For 8 point defects in crystals that contain oxygen, the distance to the site's neighbours and change in volume per atom given below were calculated with SevenNet-l3i5, using SevenNet 0.13.0.

| crystal | crystal structure | defect | mean distance to neighbours (Å) | change in volume (%) |
|---|---|---|---|---|
| La2O3 | P6/mmm | F-doped, cell of 30 atoms | 2.56 | -0.004 |
| Al2CoO4 | spinel | Cu-doped, cell of 56 atoms | 2.00 | 0.042 |
| MgZn3O4 | I-42m | Fe-doped, cell of 32 atoms | 2.03 | 0.447 |
| TiO2 | I4_1/amd | 10% Pd | 2.00 | 0.632 |
| K3TaNb2O9 | Cm | 5.56% N | 2.03 | 1.468 |
| Ta2O5 | Pmmn | 2.5% As | 2.37 | 1.837 |
| SnSiO4 | I-4 | Sb-doped, cell of 30 atoms | 1.96 | 4.742 |
| W3MoO12 | Amm2 | Cl-doped, cell of 32 atoms | 2.36 | 6.095 |

The distance to the site's neighbours does not vary in any consistent way with the change in volume per atom among these crystals. The largest and smallest values of the change in volume per atom are those of Cl-doped W3MoO12 (6.095 %) and F-doped La2O3 (-0.004 %).